### Calculated distance to the site's neighbours and change in volume per atom of point defects in crystals that contain bromine

This table lists the distance to the site's neighbours and change in volume per atom of 14 point defects in crystals that contain bromine, calculated with PBE+D3(BJ) in VASP 6.6.1.

| crystal | crystal structure | defect | mean distance to neighbours (Å) | change in volume (%) |
|---|---|---|---|---|
| TiBr3 | P6_3/mcm | Hf-doped, cell of 24 atoms | 2.62 | 2.5 |
| NiBr2 | R-3m | 14.3% In | 2.69 | 3.4 |
| InBrO | Pmmn | Cd-doped, cell of 24 atoms | 2.32 | 0.3 |
| Mg2IBr3 | P3m1 | Na-doped, cell of 24 atoms | 2.84 | −0.4 |
| Ru2I3Br3 | Amm2 | 8.33% Te | 2.53 | −0.6 |
| SbSBr | Pnma | 25% Pb | 2.95 | 1.7 |
| BiSBr | Pnma | Sn-doped, cell of 24 atoms | 2.75 | −0.1 |
| CuBr2 | C2/m | 8.33% Al, −0.8% biaxial strain in the (001) plane | 2.43 | 0.8 |
| AuBr | P4_2/ncm | Cd-doped, cell of 32 atoms | 2.88 | 1.2 |
| LaIBr | P-6m2 | Zr-doped, cell of 24 atoms | 3.01 | −3.0 |
| RuBr3 | P6_3/mcm | I-doped, cell of 24 atoms | 2.64 | 1.3 |
| Sb4S4I3Br | Pm | Cl-doped, cell of 24 atoms | 2.85 | 0.6 |
| Rb3KSe2Br6Cl6 | R3m | Pt-doped, cell of 36 atoms | 2.42 | −0.9 |
| Ru2Br5Cl | Amm2 | 20% S | 2.20 | −2.4 |

NiBr2 with 14.3% In comes out on top for change in volume per atom with 3.4 %, while Zr-doped LaIBr sits at the bottom with −3.0 %. Sorting by change in volume per atom doesn't bring the distance to the site's neighbours into any clear order here. The 4 crystals that contain iodine have a mean change in volume per atom of −0.8 %, the others one of 0.8 %.